# Results for crystals of two elements: density of states near the Fermi level and volume per atom

This section reports density of states near the Fermi level and volume per atom of 6 crystals of two elements, computed with optB88-vdW in VASP.

```
crystal,structure,DOS within 0.2 eV of the Fermi level (states/eV per atom),volume per atom (Å³)
FeNi3,Cu3Au type,0.8,11.03
Cu2Ir,CdI2 type,0.7,13.11
NiSe2,Pnnm,0.6,18.33
TiAl3,Cu3Au type,0.6,15.71
NbSi,Cmmm,0.6,16.18
Ge3C,P-4m2,0.1,17.93
```

Of the crystals listed, FeNi3 has the highest density of states near the Fermi level, at 0.8 states/eV per atom, and Ge3C the lowest, at 0.1 states/eV per atom. A higher density of states near the Fermi level mostly goes with a smaller volume per atom in this set. NiSe2 and Ge3C do not follow this tendency. NiSe2 has the higher density of states near the Fermi level (0.6 states/eV per atom against 0.1 states/eV per atom), but its volume per atom (18.33 Å³) is larger than that of Ge3C (17.93 Å³).